I ran PBE calculations in the unnamed plane-wave code for 9 crystals of space group Cmmm, and the table collects their mean nearest-neighbour distance and density. Mean atomic masses are not from the calculations but from the formulas.

| crystal | mean nearest-neighbour distance (Å) | mean atomic mass (u) | density (g/cm³) |
|---|---|---|---|
| Na2AgF4 | 2.1605 | 32.83 | 3.38 |
| Sc4AlInN6 | 2.1773 | 33.81 | 4.95 |
| Ba2YZn4O8 | 2.1115 | 50.21 | 5.80 |
| Ba3Nb2SnO9 | 2.2361 | 57.37 | 6.70 |
| La4BiSb | 3.3019 | 147.73 | 7.28 |
| Pb4SeS3 | 3.0122 | 125.49 | 7.48 |
| WMoSi4 | 2.6074 | 65.36 | 7.96 |
| Fe7Co5Ni2 | 2.4575 | 57.35 | 8.26 |
| Al2GaPtRu2 | 2.5896 | 86.82 | 10.35 |

Of all entries, Al2GaPtRu2 has the highest density, at 10.35 g/cm³, and Na2AgF4 has the lowest, at 3.38 g/cm³. I see a general tendency for a higher mean atomic mass to go with a higher density.

One case against the trend: for La4BiSb the mean atomic mass is 147.73 u and the density is 7.28 g/cm³, for Fe7Co5Ni2 the mean atomic mass is 57.35 u and the density is 8.26 g/cm³. The higher mean atomic mass here comes with the lower density. Although the atoms of La4BiSb are heavier than those of Fe7Co5Ni2, La4BiSb has the lower density, because its volume per atom is larger (33.7 Å³ against 11.5 Å³). Since density is mean atomic mass divided by volume per atom, this fully accounts for it.